**Crystals of two elements compared by maximum atomic spin moment, degree of spin polarisation near the Fermi level and density of states near the Fermi level**

Using the unnamed code with r2SCAN+rVV10, we calculated the maximum atomic spin moment, degree of spin polarisation near the Fermi level and density of states near the Fermi level of 7 crystals of two elements. Here are the numbers. The geometries come from an earlier relaxation with PBEsol. We list the mean atomic mass for reference. It is taken from the formula rather than computed.

```
crystal   structure  max. spin moment of an atom (μB)  degree of spin polarisation (%)  DOS within 0.2 eV of the Fermi level (states/eV per atom)  mean atomic mass (u)
NiPd         P4/mmm                              0.95                               78                                                       1.26                    83
GdCo5        P6/mmm                              6.79                               77                                                       1.19                    75
La2Co3         Cmce                              1.26                               28                                                       0.88                    91
GdFe5        P6/mmm                              6.73                               47                                                       0.83                    73
FeNi2        I4/mmm                              2.91                               52                                                       0.63                    58
VO2        P4_2/mnm                              0.88                              100                                                       0.43                    28
GaFe3    Cu3Au type                              2.56                               51                                                       0.35                    59
```

The density of states near the Fermi level is highest for NiPd (1.26 states/eV per atom) and lowest for GaFe3 (0.35 states/eV per atom). Crystals with a higher density of states near the Fermi level tend to have a higher mean atomic mass as well, though not in every case.

One exception is NiPd compared with La2Co3: NiPd has the higher density of states near the Fermi level of the two (1.26 states/eV per atom against 0.88 states/eV per atom), yet its mean atomic mass is lower (83 u against 91 u). On average, the density of states near the Fermi level is 0.60 states/eV per atom for the 3 crystals that contain iron and 0.94 states/eV per atom for all others.